# Computed formation energy, volume per atom and density for crystals of space group Amm2

For 10 crystals of space group Amm2, we calculated the formation energy, volume per atom and density with MACE-MPA-0, using MACE. The results are collected in the table below.

```
crystal	formation energy (eV/atom)	volume per atom (Å³)	density (g/cm³)
Zr2HfGeO8	-3.0071	11.370	6.835
SrCaTi2O6	-3.2741	12.000	4.420
Ni5PdGe3	-0.3081	12.568	9.069
MgCuSn2H6	0.1784	14.083	3.906
Sr2ZrSnO6	-2.8461	14.344	5.570
PdPt5SiGe2	-0.4979	15.368	15.069
ZrTiSi4	-0.5995	15.522	4.483
Hf3CoPd2Ge3	-0.7529	16.330	11.583
ZrNbZn2	-0.1164	17.467	7.484
Ba2LaNbO6	-3.0338	18.382	5.442
```

The highest density in the table belongs to PdPt5SiGe2 (15.069 g/cm³), and the lowest to MgCuSn2H6 (3.906 g/cm³). The density does not follow the volume per atom in any evident way here. The densities discussed here are obtained by dividing the mean atomic mass, in u, by the volume per atom, in Å³, and multiplying by 1.6605 to express the result in g/cm³.